The Debye temperature and Young's modulus of 11 crystals that contain nitrogen were calculated with r2SCAN+rVV10. The program was VASP 6.6.1. The results are in the table.

| crystal | elastic Debye temperature (K) | Young's modulus (GPa) |
|---|---|---|
| GaN (zinc blende) | 591.07 | 251.9 |
| YN (rock salt) | 635.39 | 313.3 |
| TiMoN2 (Imm2) | 903.66 | 607.1 |
| YN (zinc blende) | 338.31 | 90.7 |
| H4BrN (P-43m) | 347.89 | 34.6 |
| YN (NiAs type) | 547.74 | 238.6 |
| TiN (rock salt) | 954.34 | 498.5 |
| YSc2AlN4 (P2/m) | 795.28 | 342.2 |
| ZrN (rock salt) | 674.39 | 397.9 |
| YAlGa2N4 (P2/m) | 643.01 | 279.7 |
| WN (WC type) | 518.71 | 482.6 |

- Of all the crystals, TiMoN2 has the highest Young's modulus. It is 607.1 GPa. At the other end stands H4BrN, with 34.6 GPa.
- Crystals with a higher Debye temperature mostly have a higher Young's modulus as well.
- The trend fails for YAlGa2N4 and WN. Their Debye temperature values are 643.01 K and 518.71 K. Their Young's modulus values are 279.7 GPa and 482.6 GPa. The Young's modulus of YAlGa2N4 is lower, although its Debye temperature is higher.